Computed formation energy, density and mean nearest-neighbour distance in crystals of space group I4_1md that contain oxygen

The formation energy, density and mean nearest-neighbour distance shown below were computed for 9 crystals of space group I4_1md that contain oxygen using SevenNet-0 in SevenNet 0.13.0. The mean atomic mass is not a result of the calculations but follows directly from the chemical formula.

| crystal | formation energy (eV/atom) | mean atomic mass (u) | density (g/cm³) | mean nearest-neighbour distance (Å) |
|---|---|---|---|---|
| SnSiO4 | -2.0237 | 35.1 | 5.670 | 1.82 |
| TiGeO4 | -2.3181 | 30.7 | 4.984 | 1.92 |
| TaAlO4 | -2.9294 | 45.3 | 7.110 | 1.92 |
| GeSnO4 | -1.6322 | 42.6 | 6.312 | 1.93 |
| LuTaO4 | -3.2788 | 70.0 | 8.982 | 2.01 |
| YTaO4 | -3.2090 | 55.6 | 6.810 | 2.02 |
| Ti4CO | -1.2290 | 36.6 | 4.776 | 2.08 |
| HfSnO4 | -2.6063 | 60.2 | 7.869 | 2.09 |
| GdAgSeO | -1.5043 | 90.0 | 7.577 | 2.40 |

Crystals with a higher mean atomic mass tend to have a larger mean nearest-neighbour distance as well. Not every pair follows this pattern. Although TaAlO4 has a higher mean atomic mass than Ti4CO, 45.3 u versus 36.6 u, its mean nearest-neighbour distance of 1.92 Å is smaller than that of Ti4CO, which is 2.08 Å. In terms of mean nearest-neighbour distance, the table spans from SnSiO4, at 1.82 Å, up to GdAgSeO, at 2.40 Å.